Zinc-doped crystals and their change in volume per atom and distance to the site's neighbours

This table covers 9 zinc-doped crystals. For each crystal it gives the change in volume per atom and distance to the site's neighbours. The values come from calculations with PBE in CP2K.

```
crystal	crystal structure	defect	change in volume (%)	mean distance to neighbours (Å)
MgAl3	Cmmm	Zn-doped, cell of 32 atoms	-1.079	2.884
Mg2Ge	antifluorite	Zn-doped, cell of 24 atoms	-1.076	2.771
GaInSb2	P-4m2	Zn-doped, cell of 32 atoms	-0.435	2.699
Al2Ru	Fddd	Zn-doped, cell of 24 atoms	0.032	2.661
BaAgAs	P6_3/mmc	Zn-doped, cell of 24 atoms	-0.216	2.601
Al3GaSbAs2P	Pm	Zn-doped, cell of 32 atoms	-0.402	2.521
GaInAs2	P-4m2	Zn-doped, cell of 32 atoms	-1.614	2.497
HgSe	P3_221	Zn-doped, cell of 24 atoms	-2.724	2.485
CuP2	P2_1/c	Zn-doped, cell of 24 atoms	1.475	2.469
```

In this table the distance to the site's neighbours and the change in volume per atom show no clear relation. No crystal in the table has a distance to the site's neighbours above that of Zn-doped MgAl3, which is 2.884 Å. No crystal has one below that of Zn-doped CuP2, which is 2.469 Å.